## Point defects in crystals that contain nickel: maximum shift of a host atom, defect formation energy, outward shift of the neighbours and density of states near the Fermi level

Below are maximum shift of a host atom, defect formation energy, outward shift of the neighbours and density of states near the Fermi level of 9 point defects in crystals that contain nickel, calculated with PBE using Quantum ESPRESSO.

| crystal | crystal structure | defect | max. shift of a host atom (Å) | defect formation energy (eV) | mean outward shift of neighbours (Å) | DOS within 0.4 eV of the Fermi level (states/eV per atom) |
|---|---|---|---|---|---|---|
| LaNi2P2 | I4/mmm | La vacancy, cell of 24 atoms | 0.05 | 4.145 | -0.02 | 0.577 |
| Fe6NiPt | P4/mmm | Fe vacancy (next to 10 Fe and 4 Pt), cell of 31 atoms | 0.05 | 1.657 | -0.02 | 0.920 |
| ScNi2Si2 | I4/mmm | Sc vacancy, cell of 24 atoms | 0.05 | 4.022 | 0.00 | 0.673 |
| Al3Ni2 | P-3m1 | Al vacancy (6-fold site), cell of 29 atoms | 0.06 | 1.817 | -0.06 | 0.351 |
| Al6NiRh2Ru3 | Immm | Al vacancy (next to 2 Ni, 2 Rh and 4 Ru), cell of 23 atoms | 0.09 | 3.824 | -0.04 | 0.448 |
| NiRuGe4 | R-3m | Ni vacancy, cell of 23 atoms | 0.10 | 1.368 | 0.00 | 0.533 |
| Co3NiSi4 | R3 | Ni vacancy, cell of 31 atoms | 0.10 | 1.087 | -0.05 | 0.363 |
| Ti2Ni | antifluorite | Ni-on-Ti antisite, cell of 24 atoms | 0.23 | -0.662 | 0.12 | 1.476 |
| TiTaNi4 | F-43m | Ni-on-Ta antisite, cell of 24 atoms | 0.30 | -0.275 | -0.04 | 1.138 |

The maximum shift of a host atom and the defect formation energy tend to move in opposite directions: larger maximum shift of a host atom, lower defect formation energy. The Al vacancy in Al6NiRh2Ru3 and the Fe vacancy in Fe6NiPt go against this: the Al vacancy in Al6NiRh2Ru3 has the larger maximum shift of a host atom (0.09 Å vs 0.05 Å), yet its defect formation energy is higher (3.824 eV vs 1.657 eV).